Computed values for crystals that contain copper: bulk modulus and elastic constant C11

This table lists the bulk modulus and elastic constant C11 of 13 crystals that contain copper. All values were calculated with r2SCAN in the unnamed code.

```
crystal                bulk modulus (GPa)  C11 (GPa)
KNa2CuO2 (I4mm)                      43.7       79.6
AlCuSe2 (I-42d)                      72.0       97.7
InCuAg (half-Heusler)                81.5      100.7
LiCuS (P4_2/mmc)                     72.2      121.6
ZrTiCu (P4/nmm)                     117.0      144.1
Ni2CuSn3 (R-3c)                     114.9      161.3
AlCu (R-3m)                         123.8      173.9
GaInCu2O4 (P-3m1)                   152.5      200.8
Ti3Cu2Mo (P4/mmm)                   148.0      214.8
Al5CuWMo (P4/mmm)                   163.1      274.3
Cu2AgRu (P3m1)                      173.4      277.0
CuAgRu (P3m1)                       178.8      295.4
ZrCuN2 (P3m1)                       192.8      321.1
```

Which crystal has the highest bulk modulus? It is ZrCuN2, at 192.8 GPa. The lowest belongs to KNa2CuO2, at 43.7 GPa. The bulk modulus and the elastic constant C11 tend to rise together in this table. A crystal with a higher bulk modulus will most often have a higher elastic constant C11. A few may break the pattern. Here is a case that breaks the rule. InCuAg has a bulk modulus of 81.5 GPa, LiCuS one of 72.2 GPa. So the bulk modulus is higher for InCuAg. Its elastic constant C11 is 100.7 GPa, though, and that is lower than 121.6 GPa for LiCuS.